Table lists 9 crystals of space group P-6m2 that contain oxygen with elastic constant C12, volume per atom and elastic constant C44, calculated with MACE-MPA-0 in MACE 0.3.16.

| crystal | C12 (GPa) | volume per atom (Å³) | C44 (GPa) |
|---|---|---|---|
| CsCa4AsO3 | 50.9 | 26.19 | 11.0 |
| RbCa4AsO3 | 54.0 | 24.96 | 6.8 |
| KCa4AsO3 | 58.7 | 24.22 | 12.8 |
| Na2SrSnO4 | 74.1 | 16.61 | 40.7 |
| HfIn2CdO6 | 200.7 | 14.49 | 29.9 |
| AlGaIn2O4 | 98.6 | 12.97 | 35.4 |
| MgSc2PbO6 | 187.8 | 12.88 | 49.5 |
| Ga2AgAuO4 | 80.2 | 12.61 | 29.3 |
| Sc2ZnSiO6 | 151.8 | 11.46 | 53.4 |

Of all entries, HfIn2CdO6 has the highest elastic constant C12 and CsCa4AsO3 the lowest (200.7 GPa and 50.9 GPa). In most rows a higher elastic constant C12 goes with a smaller volume per atom. Counterexample: elastic constant C12 of HfIn2CdO6 is higher than that of Ga2AgAuO4 (200.7 GPa, 80.2 GPa), yet the volume per atom of HfIn2CdO6 is larger (14.49 Å³, 12.61 Å³).